Below are 19 crystals that contain titanium with their mean nearest-neighbour distance and density, calculated with rev-vdW-DF2 using CP2K 2026.2. Unlike the other columns, the mean atomic mass needs no calculation. The formula gives it.

```
crystal         structure  mean nearest-neighbour distance (Å)  density (g/cm³)  mean atomic mass (u)
TiCl4                P2/c                                2.263            2.546                    38
TiS2               P6_3mc                                2.424            3.208                    37
HfTiCl8               P-1                                2.319            3.297                    51
ZrHf2TiCl16            P1                                2.354            3.358                    53
TiAlN2                R3m                                1.929            3.750                    26
TiSeS                P3m1                                2.466            4.309                    53
TiB2               P6/mmm                                1.955            4.525                    23
Ti2PN                R-3m                                2.229            4.754                    35
Ti4CN2             I4/mmm                                2.079            5.003                    33
Ti4Te5S3               Cm                                2.566            5.157                    77
Ti2CN                R-3m                                2.134            5.178                    30
ZrTiN2             P4/mmm                                2.215            6.368                    42
HfTiTeSe3          P2_1/m                                2.657            6.552                    98
TiPdGe       half-Heusler                                2.578            7.140                    76
Ti5Pt3Si8              Pm                                2.484            7.239                    66
Ti2V2WC5             R-3m                                2.123            7.583                    44
Hf3Ti3Al2C4         P-3m1                                2.299            7.729                    65
Ti2Mo3               C2/m                                2.693            8.060                    77
TiTaCo2Ru2           Imm2                                2.543           10.996                    91
```

Ordering the crystals by rising mean atomic mass puts them roughly in order of rising mean nearest-neighbour distance too. The tendency does not hold for Ti2V2WC5 and TiS2. With 44 u, Ti2V2WC5 has a higher mean atomic mass than TiS2 (37 u), while its mean nearest-neighbour distance, 2.123 Å, is smaller than that of TiS2 (2.424 Å).

Some of these crystals exist only on paper. Whether the others can all be made is not something these calculations show.